Calculated values of energy above the bulk and layer spacing across sheets that contain zinc

Using SevenNet 0.13.0 at the SevenNet-l3i5+D3(BJ) level, we calculated the energy above the bulk and layer spacing of 8 sheets that contain zinc. The results are tabulated below.

```
crystal,form,energy above the bulk (J/m²),layer spacing (Å)
Zn2PBr,2 layers,0.3,6.94
ZnSnSe2,3 layers,0.4,7.72
ZnSn3O4,2 layers,0.4,4.77
ZnSn5O6,2 layers,0.4,4.78
Zn2PI,3 layers,0.4,7.06
ZnCd3Se4,5 layers,0.5,4.72
MgZnH4O4,3 layers,0.6,4.58
ZnI2O6,2 layers,0.9,4.62
```

On the whole, the energy above the bulk tends to fall as the layer spacing rises. For ZnSnSe2 and Zn2PBr the pattern is reversed: ZnSnSe2 has the larger layer spacing (7.72 Å vs 6.94 Å) but the higher energy above the bulk (0.4 J/m² vs 0.3 J/m²).